For 11 crystals that contain aluminium, the mean nearest-neighbour distance and density were calculated with r2SCAN, using VASP, and are collected in the table. The mean atomic mass is not a calculated result. It follows directly from the chemical formula.

```
crystal            mean nearest-neighbour distance (Å)  density (g/cm³)  mean atomic mass (u)
Hf3AlN2 (Immm)                                    2.25             11.1                    98
AlGaIn2O6 (R3)                                    1.97              6.4                    42
Al2Ga3InN6 (Cm)                                   1.93              5.5                    38
Al8Mo3 (C2/m)                                     2.62              5.1                    46
LaAl8Cu4 (I4/mmm)                                 2.63              5.0                    47
ScAlCdTe4 (I-4)                                   2.69              4.7                    99
BaAlGe (P-6m2)                                    2.88              4.6                    79
Cs2NaAlF6 (Fm-3m)                                 2.14              4.5                    43
ScAl2InN4 (Pm)                                    1.94              4.5                    34
Al3GaSb2AsP (Pm)                                  2.47              4.1                    63
Al2GaAsP2 (Cm)                                    2.38              3.4                    43
```

In general, the mean nearest-neighbour distance is larger where the mean atomic mass is higher. One exception is given by Hf3AlN2 and Al8Mo3, with values of mean atomic mass of 98 u and 46 u and values of mean nearest-neighbour distance of 2.25 Å and 2.62 Å. Here the crystal with the higher mean atomic mass, Hf3AlN2, has the smaller mean nearest-neighbour distance.